**Calculated electron affinity, mean nearest-neighbour distance and ionisation energy for single layers**

For 14 single layers, we calculated the electron affinity, mean nearest-neighbour distance and ionisation energy with rSCAN in GPAW, and the results are collected below.

| crystal | electron affinity (eV) | mean nearest-neighbour distance (Å) | ionisation energy (eV) |
|---|---|---|---|
| CdCl2 | 3.78 | 2.64 | 8.4 |
| CuF2 | 6.47 | 1.91 | 8.0 |
| CaI2 | 2.74 | 3.15 | 7.1 |
| MgI2 | 2.57 | 2.94 | 6.8 |
| GaInSeS | 4.44 | 2.50 | 6.2 |
| TiS2 | 5.83 | 2.42 | 6.2 |
| WMoS4 | 4.33 | 2.40 | 6.1 |
| Hf2Se3S | 5.03 | 2.61 | 6.1 |
| Bi2Te3 | 4.47 | 3.11 | 5.7 |
| GaN | 3.15 | 1.87 | 5.6 |
| GaTe | 3.78 | 2.55 | 5.6 |
| AlBP2 | 3.62 | 1.96 | 5.5 |
| PbO | 1.85 | 2.31 | 5.0 |
| PbSe | 3.03 | 2.79 | 4.7 |

- Set against each other, the mean nearest-neighbour distance and the ionisation energy of these crystals show no clear connection.
- CdCl2 and Hf2Se3S have almost the same mean nearest-neighbour distance (2.64 Å and 2.61 Å), but their ionisation energy differs clearly: 8.4 eV against 6.1 eV.
- The mean nearest-neighbour distance ranges from 1.87 Å for GaN up to 3.15 Å for CaI2.